The volume per atom and density of crystals of space group Imma compared

Consider the 17 crystals of space group Imma in the table below, whose volume per atom and density have been obtained from r2SCAN calculations run in VASP 6.6.1. Unlike the other columns, the mean atomic mass needs no calculation of this kind, since it follows from the formula.

| crystal | mean atomic mass (u) | volume per atom (Å³) | density (g/cm³) |
|---|---|---|---|
| VIr2W | 154.8 | 14.4 | 17.808 |
| PdPt | 150.8 | 15.1 | 16.567 |
| LaHfNO2 | 72.7 | 13.8 | 8.757 |
| PbTiO3 | 60.6 | 12.2 | 8.233 |
| CdPb3Te4 | 155.6 | 33.3 | 7.753 |
| Cu4SiGe | 59.1 | 13.1 | 7.483 |
| BaHfTi2O7 | 47.6 | 12.3 | 6.420 |
| LaYZr2O7 | 47.5 | 13.8 | 5.729 |
| BaPdS2 | 77.0 | 22.5 | 5.685 |
| GeSnSe4 | 84.5 | 25.3 | 5.553 |
| YAlO3 | 32.8 | 10.1 | 5.385 |
| ZrSnSe4 | 87.6 | 27.2 | 5.356 |
| ZnSnO2 | 54.0 | 17.3 | 5.197 |
| SrTiO3 | 36.7 | 12.0 | 5.087 |
| Si2GeN4 | 26.4 | 8.8 | 4.980 |
| CaZrO3 | 35.9 | 13.1 | 4.530 |
| LiPTeO6 | 29.1 | 11.4 | 4.220 |

There is a general tendency for the mean atomic mass to be higher in crystals whose density is higher, even if not every pair follows it. One exception is Cu4SiGe compared with ZrSnSe4. Its density of 7.483 g/cm³ exceeds the 5.356 g/cm³ of ZrSnSe4, while its mean atomic mass of 59.1 u is lower than the 87.6 u of ZrSnSe4. One might expect ZrSnSe4, with its heavier atoms, to be the denser crystal. Its atoms, however, occupy more space, with a volume per atom of 27.2 Å³ compared with 13.1 Å³ for Cu4SiGe. Density is the mean atomic mass divided by the volume per atom, and here the larger volume wins, so ZrSnSe4 is the less dense. We find another departure from the pattern in PbTiO3 and GeSnSe4. With 8.233 g/cm³, the density of PbTiO3 is higher than the 5.553 g/cm³ of GeSnSe4, and yet the mean atomic mass of PbTiO3, 60.6 u, is lower than that of GeSnSe4, 84.5 u. Comparing the volumes per atom settles the question. For GeSnSe4 it is 25.3 Å³, for PbTiO3 it is 12.2 Å³. Density is the mean atomic mass divided by this volume, so although the atoms of GeSnSe4 are heavier, the greater room they occupy makes GeSnSe4 the less dense of the two. Whether every crystal in the list can be made is not something these calculations reveal, and some of them exist only on paper.